Here the calculated densities of states near the Fermi level are shown for 10 crystals that contain phosphorus. The values come from WC calculations carried out in FLEUR MaX-R8.1. The calculations start from structures that were relaxed earlier with r2SCAN. The mean atomic mass is taken from the formula of each crystal and does not come from the calculations.

```
crystal,structure,mean atomic mass (u),DOS within 0.2 eV of the Fermi level (states/eV per atom)
Ga4Sb3P,P-43m,84,0.038
W2P3,P-6m2,92,0.246
GePbP2,I-42d,85,0.039
GaBAsP,P3m1,47,0.081
Ta2WMoP4,Pmm2,96,0.388
Mo2P3,P-6m2,57,0.221
Ta2P3,P-6m2,91,0.644
Be2PbP2,P-3m1,57,0.180
TaReWP3,Cm,107,0.407
Ru4BiP,P4mm,107,0.965
```

The density of states near the Fermi level mostly follows the mean atomic mass, so that a higher mean atomic mass tends to come with a higher density of states near the Fermi level. One exception is GePbP2 compared with Mo2P3: its mean atomic mass is higher, 85 u against 57 u, but its density of states near the Fermi level of 0.039 states/eV per atom is lower than the 0.221 states/eV per atom of Mo2P3.